Results for point defects in crystals that contain iron: density of states near the Fermi level, distance to the site's neighbours and maximum atomic spin moment

Scope: 9 point defects in crystals that contain iron. Quantities: density of states near the Fermi level, distance to the site's neighbours and maximum atomic spin moment. Method: rev-vdW-DF2, run in VASP.

\begin{tabular}{lrrrrr}
\hline
crystal & crystal structure & defect & DOS within 0.4 eV of the Fermi level (states/eV per atom) & mean distance to neighbours (Å) & max. spin moment of an atom (μB) \\
\hline
NbFeSe4 & P-6m2 & Ni-doped, cell of 24 atoms & 0.70 & 2.423 & 1.6 \\
FeCuSe2 & P4/nmm & 25\% Co & 0.89 & 2.475 & 1.7 \\
FeTe & Cmme & In-doped, −2.4\% biaxial strain in the (001) plane, cell of 32 atoms & 0.87 & 2.702 & 2.0 \\
Fe2AsCl & P4mm & 25\% S & 0.63 & 2.224 & 2.2 \\
Fe2AsI & P4mm & 25\% Sn & 0.71 & 2.636 & 2.3 \\
Fe3Co & P4/mmm & 25\% Pd & 0.78 & 2.538 & 2.6 \\
FeBr2 & CdI2 type & 25\% Sb & 0.75 & 2.800 & 3.3 \\
VFeN2Cl2 & P-6m2 & 12.5\% S & 0.32 & 2.433 & 3.4 \\
FeI2 & P-3m1 & 25\% Ag & 1.04 & 2.930 & 3.4 \\
\hline
\end{tabular}

The extremes of distance to the site's neighbours are 2.930 Å for FeI2 with 25% Ag and 2.224 Å for Fe2AsCl with 25% S. Crystals with a larger distance to the site's neighbours mostly have a higher density of states near the Fermi level as well. The tendency does not hold for FeBr2 with 25% Sb and FeCuSe2 with 25% Co. Although FeBr2 with 25% Sb has the larger distance to the site's neighbours, 2.800 Å against 2.475 Å, its density of states near the Fermi level of 0.75 states/eV per atom is lower than the 0.89 states/eV per atom of FeCuSe2 with 25% Co. The distance to the site's neighbours of Ni-doped NbFeSe4, 2.423 Å, is close to that of VFeN2Cl2 with 12.5% S, 2.433 Å. Their densities of states near the Fermi level differ clearly: 0.70 states/eV per atom against 0.32 states/eV per atom.